I computed volumes per atom for 13 crystals of space group P2_1 with SevenNet-0, using SevenNet. The results are in the table. The mean atomic mass is not computed. I derived it from the formula.

\begin{tabular}{lrr}
\hline
crystal & volume per atom (Å³) & mean atomic mass (u) \\
\hline
Cu5Au5Sn2 & 16.438 & 128.33 \\
CoRuSn2 & 16.924 & 99.36 \\
Cs2GaBSe6 & 33.369 & 82.02 \\
Al2CuPt & 14.353 & 78.15 \\
GaFe2Sb & 14.526 & 75.79 \\
ZrHfO4 & 11.916 & 55.62 \\
CoRuSi2 & 12.058 & 54.04 \\
FeNiSiGe & 11.931 & 53.81 \\
HfSiO4 & 21.538 & 45.10 \\
CoNiSi2 & 11.151 & 43.45 \\
FeNiSi2 & 11.236 & 42.68 \\
ZrTiO4 & 11.096 & 33.85 \\
VP2O7 & 13.272 & 22.49 \\
\hline
\end{tabular}

Crystals with a higher mean atomic mass mostly have a larger volume per atom too. Al2CuPt and HfSiO4 go against this. Al2CuPt has the higher mean atomic mass (78.15 u against 45.10 u), yet its volume per atom is smaller: 14.353 Å³ against 21.538 Å³.